## Calculated minimum direct gaps for crystals of space group Cm

Here we compare 7 crystals of space group Cm. We calculate their minimum direct gaps with PBE, using VASP 6.6.1. The calculations start from crystal structures that LDA has already relaxed. The mean atomic mass does not come from the calculations. It follows from the formula.

```
crystal       minimum direct gap (eV)  mean atomic mass (u)
Sc2TiSiO7                        4.31                  25.3
MgZn2S3                          2.61                  41.9
Ge5Te4S                          0.39                  90.6
Cs2Ge2Br3Cl3                     0.29                  75.7
SiGeN2O                          3.81                  28.9
GaAlAs2                          1.06                  61.6
Mg3Pb5Te6Se2                     0.74                 127.0
```

We find the largest minimum direct gap for Sc2TiSiO7, at 4.31 eV, and the smallest minimum direct gap for Cs2Ge2Br3Cl3, at 0.29 eV. The mean atomic mass and the minimum direct gap mostly move in opposite directions in this table. Mg3Pb5Te6Se2 and Cs2Ge2Br3Cl3 break the tendency. The mean atomic mass is higher for Mg3Pb5Te6Se2 (127.0 u, against 75.7 u), while the minimum direct gap is larger for Mg3Pb5Te6Se2 (0.74 eV, against 0.29 eV). We cannot tell from such calculations whether every crystal here can be made. A few of them exist only on paper.